# Volume per atom and density across crystals of space group C2 that contain boron

This entry covers 10 crystals of space group C2 that contain boron. Their volume per atom and density come from PBE calculations run in VASP 6.6.1. Unlike the other columns, the mean atomic mass is not computed but simply read off from the formula.

```json
[
  {"crystal": "AlB3Sb4", "volume per atom (Å³)": 21.07, "mean atomic mass (u)": 68.3, "density (g/cm³)": 5.4},
  {"crystal": "Al3BAs4", "volume per atom (Å³)": 21.07, "mean atomic mass (u)": 48.9, "density (g/cm³)": 3.9},
  {"crystal": "AlGa2InB4P8", "volume per atom (Å³)": 16.73, "mean atomic mass (u)": 35.8, "density (g/cm³)": 3.5},
  {"crystal": "Al2B3P5", "volume per atom (Å³)": 14.96, "mean atomic mass (u)": 24.1, "density (g/cm³)": 2.7},
  {"crystal": "Al3B2As", "volume per atom (Å³)": 13.71, "mean atomic mass (u)": 29.6, "density (g/cm³)": 3.6},
  {"crystal": "BeB2P3", "volume per atom (Å³)": 13.60, "mean atomic mass (u)": 20.6, "density (g/cm³)": 2.5},
  {"crystal": "Ru3B2", "volume per atom (Å³)": 11.12, "mean atomic mass (u)": 65.0, "density (g/cm³)": 9.7},
  {"crystal": "Si3B5", "volume per atom (Å³)": 10.87, "mean atomic mass (u)": 17.3, "density (g/cm³)": 2.6},
  {"crystal": "B3P", "volume per atom (Å³)": 9.05, "mean atomic mass (u)": 15.9, "density (g/cm³)": 2.9},
  {"crystal": "B4N3", "volume per atom (Å³)": 8.51, "mean atomic mass (u)": 12.2, "density (g/cm³)": 2.4}
]
```

The 5 crystals that contain aluminium have a mean volume per atom of 17.51 Å³, the others one of 10.63 Å³. A larger volume per atom tends to come with a higher mean atomic mass in this table. It does not hold for Al2B3P5 and Ru3B2. Here the crystal with the larger volume per atom, Al2B3P5 (14.96 Å³ against 11.12 Å³), is also the one whose mean atomic mass is lower (24.1 u against 65.0 u).